## Debye temperature and isotopically pure lattice thermal conductivity at 300 K computed for a set of crystals that contain aluminium

Computed values of the Debye temperature and isotopically pure lattice thermal conductivity at 300 K are given for 10 crystals that contain aluminium. We used r2SCAN within VASP.

```
crystal,elastic Debye temperature (K),"lattice thermal conductivity at 300 K, single isotopes (W/(m K))"
AlGaIn2Sb4 (P-4m2),237.8,14.9
AlGaIn2As4 (P-4m2),301.3,20.2
AlGa2SbAs2 (P3m1),328.7,26.8
GaAlAs2 (R3m),372.5,43.8
GaAlAs2 (P-4m2),374.9,45.0
AlN (NiAs type),1149.2,55.2
GaAlP2 (R3m),499.8,56.2
AlP (wurtzite),561.8,97.0
GaAlN2 (P-4m2),745.5,157.6
GaAlN2 (P3m1),754.5,201.1
```

In most cases, the crystals with a higher Debye temperature also have a higher isotopically pure lattice thermal conductivity at 300 K. AlN and AlP form an exception. AlN leads in Debye temperature, with 1149.2 K against 561.8 K. Its isotopically pure lattice thermal conductivity at 300 K is lower nonetheless, with 55.2 W/(m K) against 97.0 W/(m K).

The isotopically pure lattice thermal conductivity at 300 K spans from 14.9 W/(m K) for AlGaIn2Sb4 to 201.1 W/(m K) for GaAlN2 (P3m1). The mean isotopically pure lattice thermal conductivity at 300 K is 138.0 W/(m K) over the 3 crystals that contain nitrogen. It is 43.4 W/(m K) over the remaining crystals.

These calculations do not show whether all of these crystals can be made. Some exist only on paper.